The values in the table below are the Young's modulus and transverse speed of sound of 13 crystals that contain niobium, calculated with MACE-MPA-0 using MACE.

```
crystal           Young's modulus (GPa)  transverse speed of sound (km/s)
Nb2CoRu (P4/mmm)                    123                              2.17
ScNbPb2O6 (Amm2)                    115                              2.44
Lu4NbAlO10 (Cc)                     112                              2.47
TiNbMo2 (Imm2)                      177                              2.78
NbMo3 (P2/m)                        269                              3.21
ZrHfNbN3 (Imm2)                     264                              3.21
Hf3NbO8 (P4/mmm)                    271                              3.25
HfNb3O8 (Imm2)                      206                              3.44
Ti3NbO8 (Cm)                        132                              3.53
TaNbN2 (Pc)                         399                              3.64
TaNbN2 (Amm2)                       452                              3.91
NbP (I4_1md)                        277                              4.06
NbWSi3Ge (Amm2)                     362                              4.20
```

Of all the crystals in the table, TaNbN2 (Amm2) has the highest Young's modulus, at 452 GPa, while Lu4NbAlO10 has the lowest, at 112 GPa. The Young's modulus and the transverse speed of sound broadly go together here, so that a higher Young's modulus usually comes with a higher transverse speed of sound. Not every pair fits, though. NbMo3 has a Young's modulus of 269 GPa and Ti3NbO8 one of 132 GPa, so NbMo3 is the one with the higher Young's modulus, and still its transverse speed of sound of 3.21 km/s is lower than the 3.53 km/s of Ti3NbO8. I also found Nb2CoRu and Lu4NbAlO10 running the other way. The Young's modulus of Nb2CoRu is higher than that of Lu4NbAlO10, 123 GPa versus 112 GPa, and yet the transverse speed of sound of Nb2CoRu is lower, at 2.17 km/s versus 2.47 km/s. Among the crystals that contain nitrogen, of which there are 3, the mean Young's modulus comes to 372 GPa. The other crystals have a mean of 204 GPa.